# Maximum shift of a host atom and defect formation energy of aluminium interstitials

The table below lists the maximum shift of a host atom and defect formation energy of 15 aluminium interstitials, calculated with r2SCAN in the unnamed plane-wave code.

```
crystal,crystal structure,defect,max. shift of a host atom (Å),defect formation energy (eV)
AlP,wurtzite,"Al interstitial, cell of 37 atoms",0.1,3.83
Mg3AlGaO6,R3m,"Al interstitial, cell of 45 atoms",1.3,2.58
MgAlInO4,R3m,"Al interstitial, cell of 29 atoms",0.9,4.32
AlN,wurtzite,"Al interstitial, cell of 49 atoms",0.9,13.48
AlGa2As2N,Pm,"Al interstitial, cell of 25 atoms",1.1,1.98
AlGaBi2,P3m1,"Al interstitial, cell of 37 atoms",0.1,1.73
AlGaIn2N4,P2_1,"Al interstitial, cell of 33 atoms",1.4,4.80
Cd2SnO4,Pbam,"Al interstitial, cell of 29 atoms",1.1,1.25
Al4As3P,Amm2,"Al interstitial, cell of 65 atoms",0.2,3.83
Al4CdP4Se,R3m,"Al interstitial, cell of 41 atoms",0.3,3.72
Al2GaIn2P5,R3m,"Al interstitial, cell of 31 atoms",2.3,3.27
LaYAl6,P-6m2,"Al interstitial, cell of 49 atoms",0.4,2.32
Al2Ga4P5N,C2,"Al interstitial, cell of 37 atoms",0.3,3.38
GaAlN2,Cm,"Al interstitial, cell of 37 atoms",1.2,7.73
Al3BN4,Cmc2_1,"Al interstitial, cell of 33 atoms",0.9,5.94
```

Across these crystals, knowing the maximum shift of a host atom says little about the defect formation energy. Taking only the 3 crystals that contain indium, the maximum shift of a host atom averages 1.5 Å, whereas the others average 0.7 Å.

All defects are treated as neutral, with energies given for atoms exchanged with the pure elements.